**Electron affinity and band gap of films with (001) faces, computed values**

For 10 films with (001) faces, the electron affinity and band gap given here were obtained from PBEsol calculations carried out with the unnamed plane-wave code.

| crystal | crystal structure | film | electron affinity (eV) | band gap (eV) |
|---|---|---|---|---|
| LiBr(001) | – | 14 Å, Li at the surface | 1.659 | 4.92 |
| ThGeO4(001) | I4_1/a | 14.3 Å | 3.038 | 3.76 |
| AlN(001) | rock salt | 10.1 Å | 1.440 | 3.41 |
| Li2O(001) | Pnma | 8.7 Å | 1.091 | 2.66 |
| YGaO3(001) | C2/m | 6.0 Å | 4.238 | 2.18 |
| Ga2O3(001) | C2/m | 5.6 Å | 5.390 | 1.43 |
| SnO2(001) | Pbcn | 5.2 Å | 6.394 | 1.00 |
| Zn2CuAs2O8(001) | P-1 | 18.8 Å | 6.426 | 0.66 |
| Si(001) | Cmcm | 12.7 Å, H-capped | 3.917 | 0.47 |
| AuO(001) | C2/c | 5.1 Å | 5.978 | 0.20 |

Among the entries, Zn2CuAs2O8(001) has the largest electron affinity at 6.426 eV, while Li2O(001) has the smallest, at 1.091 eV. The electron affinity and the band gap tend to move in opposite directions: where the electron affinity is larger, the band gap is mostly smaller. This is not without exceptions. LiBr(001), whose electron affinity of 1.659 eV is larger than that of Li2O(001) (1.091 eV), has a band gap of 4.92 eV, which is larger than the 2.66 eV of Li2O(001). Among the 7 crystals that contain oxygen, the electron affinity averages 4.651 eV, whereas the others give a mean of 2.339 eV.